**Table of band gaps for crystals of two elements**

We calculated the band gaps of 10 crystals of two elements with PBEsol. The runs were done in PySCF 2.15.1. The table shows the results. The crystal structures were relaxed beforehand with a different method, LDA. Mean atomic mass is fixed by the formula. It is not an output of the calculations.

| crystal | mean atomic mass (u) | band gap (eV) |
|---|---|---|
| WC (P6_3mc) | 98 | 0.0 |
| SiO2 (Fd-3m) | 20 | 6.8 |
| TiO2 (Fd-3m) | 27 | 3.3 |
| LaGe2 (P6/mmm) | 95 | 0.0 |
| SnC (P6_3mc) | 65 | 1.7 |
| HfO2 (P2_1/c) | 70 | 4.0 |
| SrS (rock salt) | 60 | 2.6 |
| CdTe (wurtzite) | 120 | 0.8 |
| HfC (P6_3mc) | 95 | 0.0 |
| ZnS (zinc blende) | 49 | 2.2 |

The mean atomic mass and the band gap tend to move in opposite directions. A higher mean atomic mass mostly goes with a smaller band gap. HfO2 is an exception. Its mean atomic mass is higher than that of ZnS (70 u against 49 u). But its band gap is larger: 4.0 eV against 2.2 eV.